Computed mean nearest-neighbour distance, minimum optical phonon frequency and Young's modulus of crystals that contain cobalt

For 17 crystals that contain cobalt, the mean nearest-neighbour distance, minimum optical phonon frequency and Young's modulus were calculated with EAM, using LAMMPS 22 Jul 2025, and are given in the following table. The mean atomic mass given in the table is not a result of the calculations but follows directly from the chemical formula.

```
crystal             mean nearest-neighbour distance (Å)  mean atomic mass (u)  min. optical phonon at Γ (cm⁻¹)  Young's modulus (GPa)
Fe2Co3Ni3 (R-3m)                                   2.44                    58                              114                 102.49
Fe2Co2Ni7Pt (Pmm2)                                 2.49                    70                               90                 176.99
Co2NiPt (Pmmm)                                     2.50                    93                               99                 156.55
CoNiCu2 (P4mm)                                     2.50                    61                              132                 166.27
Co6CuPd (Pmm2)                                     2.50                    65                               76                 151.22
Co3NiCu4 (C2)                                      2.50                    61                              122                 168.61
Co2NiCu3 (P-3m1)                                   2.51                    61                               61                 160.47
Fe2CoNi (P4mm)                                     2.51                    57                               52                 124.58
CoNiCu2 (R-3m)                                     2.52                    61                               90                 175.83
Co3Pd4 (C2/m)                                      2.58                    86                               91                 150.42
FeCoPdPt (Pmmm)                                    2.61                   104                              118                 163.84
Co2PdPt (C2/m)                                     2.61                   105                              110                 182.37
Fe3CoPt8 (P2/m)                                    2.64                   149                               56                 201.46
Fe3CoPd8 (P2/m)                                    2.65                    90                               65                 161.26
Co3Pd3PtW (P-4m2)                                  2.67                   109                               93                 134.13
FeCo2Au4 (R-3m)                                    2.67                   137                               30                 121.36
CoPd5 (C2/m)                                       2.70                    99                               90                 159.13
```

The minimum optical phonon frequency gives no reliable indication of the Young's modulus in this set. Of all crystals listed, Fe3CoPt8 has the highest Young's modulus (201.46 GPa) and Fe2Co3Ni3 the lowest (102.49 GPa).